## Properties of crystals of two elements: Fermi velocity and density of states near the Fermi level

Calculations with PBEsol, performed in FLEUR, provide the Fermi velocity and density of states near the Fermi level of the 12 crystals of two elements shown below. The geometries come from an earlier relaxation with PBE+D3(BJ). As a quantity determined by the formula, the mean atomic mass is not among the calculated results.

| crystal | mean atomic mass (u) | mean Fermi velocity (×10⁵ m/s) | DOS within 0.2 eV of the Fermi level (states/eV per atom) |
|---|---|---|---|
| NbS2 (CdI2 type) | 52.34 | 4.9 | 0.541 |
| NbS2 (R-3m) | 52.34 | 4.6 | 0.561 |
| MoN (I4/mmm) | 54.98 | 4.7 | 0.470 |
| VSe2 (CdI2 type) | 69.63 | 3.1 | 0.790 |
| CuCl2 (R-3m) | 44.82 | 1.4 | 1.947 |
| BiSe (NiAs type) | 143.98 | 8.0 | 0.502 |
| TiS2 (CdI2 type) | 37.33 | 3.5 | 0.195 |
| ZrTe2 (CdI2 type) | 115.47 | 5.5 | 0.342 |
| CuCl2 (fluorite) | 44.82 | 1.8 | 1.532 |
| PtTe2 (CdI2 type) | 150.09 | 6.0 | 0.423 |
| AgF2 (fluorite) | 48.62 | 1.1 | 2.023 |
| VS2 (CdI2 type) | 38.35 | 3.5 | 0.674 |

The highest Fermi velocity belongs to BiSe (8.0 ×10⁵ m/s), the lowest to AgF2 (1.1 ×10⁵ m/s). In most cases, a crystal with a higher Fermi velocity than another has the lower density of states near the Fermi level of the two. Compared with TiS2, BiSe has a higher Fermi velocity (8.0 ×10⁵ m/s versus 3.5 ×10⁵ m/s) but a higher density of states near the Fermi level (0.502 states/eV per atom versus 0.195 states/eV per atom), contrary to the general pattern.